# Volume per atom and density in a set of crystals that contain aluminium

Below are 8 crystals that contain aluminium. Their volume per atom and density come from r2SCAN calculations carried out in VASP 6.6.1. Only the mean atomic mass is taken from the formula. The other values are calculated.

```
crystal           volume per atom (Å³)  density (g/cm³)  mean atomic mass (u)
Al3O2 (P-3m1)                     12.7             2.96                    23
Al2As (P4/nmm)                    17.6             4.07                    43
Y3AlN4 (P3m1)                     16.2             4.48                    44
AlAs (wurtzite)                   22.9             3.70                    51
Al5Ru3 (Pmmm)                     13.6             6.67                    55
GaAlAs2 (P4/mmm)                  18.6             5.50                    62
Al7Ru8 (C2/m)                     13.8             8.02                    66
Pt3AlC (Pm-3m)                    14.3            14.45                   125
```

- AlAs has the largest volume per atom in the table, 22.9 Å³, and Al3O2 the smallest, 12.7 Å³.
- Knowing the density of a crystal in this table says little about its volume per atom.
- Mean atomic mass in u, divided by volume per atom in Å³ and multiplied by 1.6605, gives the density in g/cm³.
- Of the crystals listed, 3 contain arsenic. Their mean volume per atom is 19.7 Å³, compared with 14.1 Å³ for the others.